The table lists minimum direct gap, electron affinity and ionisation energy for 13 films with (100) faces that contain sulfur, calculated with r2SCAN in VASP 6.6.1.

```json
[
  {"crystal": "LaCuSO(100)", "crystal structure": "P4/nmm", "film": "5.9 Å", "minimum direct gap (eV)": 1.580, "electron affinity (eV)": 2.5, "ionisation energy (eV)": 3.60},
  {"crystal": "CuSbS2(100)", "crystal structure": "Pnma", "film": "6.0 Å", "minimum direct gap (eV)": 0.305, "electron affinity (eV)": 4.8, "ionisation energy (eV)": 5.06},
  {"crystal": "ZnCd2Se2S(100)", "crystal structure": "I-4m2", "film": "6.3 Å", "minimum direct gap (eV)": 1.996, "electron affinity (eV)": 3.9, "ionisation energy (eV)": 5.87},
  {"crystal": "InAgS2(100)", "crystal structure": "Pna2_1", "film": "10.5 Å", "minimum direct gap (eV)": 1.215, "electron affinity (eV)": 4.7, "ionisation energy (eV)": 5.91},
  {"crystal": "Cd6TeS5(100)", "crystal structure": "C2", "film": "18.9 Å", "minimum direct gap (eV)": 1.549, "electron affinity (eV)": 4.4, "ionisation energy (eV)": 5.92},
  {"crystal": "CdHgS2(100)", "crystal structure": "Pca2_1", "film": "10.8 Å", "minimum direct gap (eV)": 1.449, "electron affinity (eV)": 4.6, "ionisation energy (eV)": 6.02},
  {"crystal": "Cd3Se2S(100)", "crystal structure": "Imm2", "film": "8.6 Å", "minimum direct gap (eV)": 1.881, "electron affinity (eV)": 4.2, "ionisation energy (eV)": 6.08},
  {"crystal": "Cd3SeS2(100)", "crystal structure": "Imm2", "film": "8.4 Å", "minimum direct gap (eV)": 1.994, "electron affinity (eV)": 4.2, "ionisation energy (eV)": 6.16},
  {"crystal": "CdAg2SiS4(100)", "crystal structure": "I-42m", "film": "13.8 Å", "minimum direct gap (eV)": 1.178, "electron affinity (eV)": 5.2, "ionisation energy (eV)": 6.24},
  {"crystal": "ZnCd2S3(100)", "crystal structure": "C2", "film": "18.0 Å", "minimum direct gap (eV)": 2.041, "electron affinity (eV)": 4.2, "ionisation energy (eV)": 6.27},
  {"crystal": "BaLi2GeS4(100)", "crystal structure": "I-42m", "film": "13.4 Å", "minimum direct gap (eV)": 2.609, "electron affinity (eV)": 3.7, "ionisation energy (eV)": 6.35},
  {"crystal": "MgZn4S5(100)", "crystal structure": "Imm2", "film": "3.8 Å", "minimum direct gap (eV)": 3.514, "electron affinity (eV)": 2.9, "ionisation energy (eV)": 6.46},
  {"crystal": "MgCd2S3(100)", "crystal structure": "Pmn2_1", "film": "4.1 Å", "minimum direct gap (eV)": 2.974, "electron affinity (eV)": 3.5, "ionisation energy (eV)": 6.48}
]
```

Crystals with a larger minimum direct gap tend to have a smaller electron affinity. Compare ZnCd2S3(100) with LaCuSO(100): the minimum direct gap of ZnCd2S3(100) is larger at 2.041 eV (against 1.580 eV), but its electron affinity of 4.2 eV is larger than the 2.5 eV of LaCuSO(100).